Using VASP, the net spin moment per atom and volume per atom of 11 crystals that contain phosphorus were calculated with PBE+U. The results are set out in the table below. The mean atomic mass is not a result of the calculations. It follows directly from the chemical formula.

```
crystal      structure  net moment per atom (μB)  volume per atom (Å³)  mean atomic mass (u)
LaGdSiP9        P2_1/m                      0.61                 21.31                    50
BaCoPO5             C2                      0.17                 14.92                    38
Gd2Cu6As2P3     I4/mmm                      1.09                 16.34                    72
Ca2CrP2O9       P2_1/m                      0.14                 12.30                    24
EuCu10P4          C2/m                      0.47                 14.19                    61
CsMn2P6O18         P-1                      0.33                 15.39                    27
Gd3Pd7P4          C2/m                      0.00                 17.15                    96
VCo2P2O9          I4cm                      0.36                 13.42                    27
CrP2O7            P2_1                      0.20                 12.96                    23
Gd3Ni7P4          C2/m                      1.51                 14.43                    72
Sr2VP2O9            Cc                      0.07                 12.50                    31
```

No crystal in the table exceeds LaGdSiP9 in volume per atom, which reaches 21.31 Å³ there, and none falls below Ca2CrP2O9, at 12.30 Å³. On the whole, the volume per atom is larger where the mean atomic mass is higher, though the tendency is not without exceptions. Not every pair fits, however. For EuCu10P4 and CsMn2P6O18 the mean atomic mass is 61 u and 27 u, and the volume per atom is 14.19 Å³ and 15.39 Å³, so the higher mean atomic mass here goes with the smaller volume per atom. Gd3Ni7P4 and LaGdSiP9 also run against the tendency. Although the mean atomic mass of Gd3Ni7P4 is higher (72 u, compared with 50 u for LaGdSiP9), its volume per atom is smaller, at 14.43 Å³ as opposed to 21.31 Å³.